### Table of band gap and mean nearest-neighbour distance for crystals of space group Cm

The following table collects the calculated band gap and mean nearest-neighbour distance of 9 crystals of space group Cm. The calculations were carried out in SIESTA at the vdW-DF-C09 level. The column of mean atomic masses does not derive from the calculations. It follows from the composition given by the formula.

```
crystal     band gap (eV)  mean nearest-neighbour distance (Å)  mean atomic mass (u)
ZnCd2HgTe4           0.45                                 2.72                   125
Sb4Te5Se             0.00                                 2.89                   120
MgZnCd2Te4           1.15                                 2.74                   103
SbAsTe2S             0.00                                 2.72                    97
MgZnCd2Se4           1.11                                 2.54                    79
SiGe2Sn              0.00                                 2.48                    73
MgZnCd2S4            1.72                                 2.42                    55
AlIn3BP5             0.37                                 2.28                    54
Si2Ge2C              0.00                                 2.15                    43
```

Within this table, the band gap and the mean atomic mass show no clear relation. The series MgZnCd2S4 1.72 eV, MgZnCd2Se4 1.11 eV, MgZnCd2Te4 1.15 eV differs in one element only, taken from successive periods of the same group. The band gap is not monotonic along it. Of the crystals listed, 3 contain magnesium. Their mean band gap is 1.33 eV, while that of the others is 0.14 eV.

It should be kept in mind that these calculations say nothing about whether all of the crystals can be made. Several of them exist only on paper.